# Crystals that contain cadmium: calculated density, mean nearest-neighbour distance, effective hole mass and effective electron mass

The table below lists the density, mean nearest-neighbour distance, effective hole mass and effective electron mass of 13 crystals that contain cadmium, all calculated with PBEsol in GPAW 26.7.0.

<table>
<tr><th>crystal</th><th>structure</th><th>density (g/cm³)</th><th>mean nearest-neighbour distance (Å)</th><th>hole mass (mₑ)</th><th>electron mass (mₑ)</th></tr>
<tr><td>Y2CdSe4</td><td>P3m1</td><td>4.4</td><td>2.6332</td><td>1.519</td><td>0.8</td></tr>
<tr><td>CdSnTeS</td><td>P3m1</td><td>5.0</td><td>2.7092</td><td>0.356</td><td>0.4</td></tr>
<tr><td>Mg4ZnCdO6</td><td>P-3m1</td><td>5.1</td><td>2.1332</td><td>1.228</td><td>0.4</td></tr>
<tr><td>MgAl4CdO8</td><td>F-43m</td><td>4.4</td><td>1.9483</td><td>1.058</td><td>0.3</td></tr>
<tr><td>Li2CdSiSe4</td><td>I-4</td><td>4.1</td><td>2.3966</td><td>0.910</td><td>0.3</td></tr>
<tr><td>K4CdAsP</td><td>R3m</td><td>2.5</td><td>2.9223</td><td>2.007</td><td>0.2</td></tr>
<tr><td>GaIn3Cd2S8</td><td>C2</td><td>4.4</td><td>2.3979</td><td>0.437</td><td>0.2</td></tr>
<tr><td>Na2Cd3Se2S2</td><td>Cmm2</td><td>4.3</td><td>2.6151</td><td>0.355</td><td>0.1</td></tr>
<tr><td>GaCd2AgS4</td><td>I-42m</td><td>4.8</td><td>2.3847</td><td>0.353</td><td>0.1</td></tr>
<tr><td>MgZnCd2Te4</td><td>P-42m</td><td>5.3</td><td>2.6992</td><td>0.217</td><td>0.1</td></tr>
<tr><td>MgCd2TeSe2</td><td>P3m1</td><td>5.0</td><td>2.6296</td><td>0.266</td><td>0.1</td></tr>
<tr><td>Zn3CdTe3Se</td><td>R3m</td><td>5.8</td><td>2.5587</td><td>0.180</td><td>0.1</td></tr>
<tr><td>Cd4Te3Se</td><td>P-4m2</td><td>5.9</td><td>2.7442</td><td>0.142</td><td>0.1</td></tr>
</table>

No crystal in the table exceeds Cd4Te3Se in density, which reaches 5.9 g/cm³ there, and none falls below K4CdAsP, at 2.5 g/cm³. The density and the effective hole mass tend to run against each other. Where the density is higher, the effective hole mass is mostly smaller. The tendency does not always hold. For Mg4ZnCdO6 the density is 5.1 g/cm³, for Na2Cd3Se2S2 it is 4.3 g/cm³. The effective hole mass of Mg4ZnCdO6 is 1.228 mₑ, which is larger than the 0.355 mₑ of Na2Cd3Se2S2. Compare CdSnTeS with Mg4ZnCdO6. The density is almost equal (5.0 g/cm³ against 5.1 g/cm³), while the effective hole mass is 0.356 mₑ for the one and 1.228 mₑ for the other.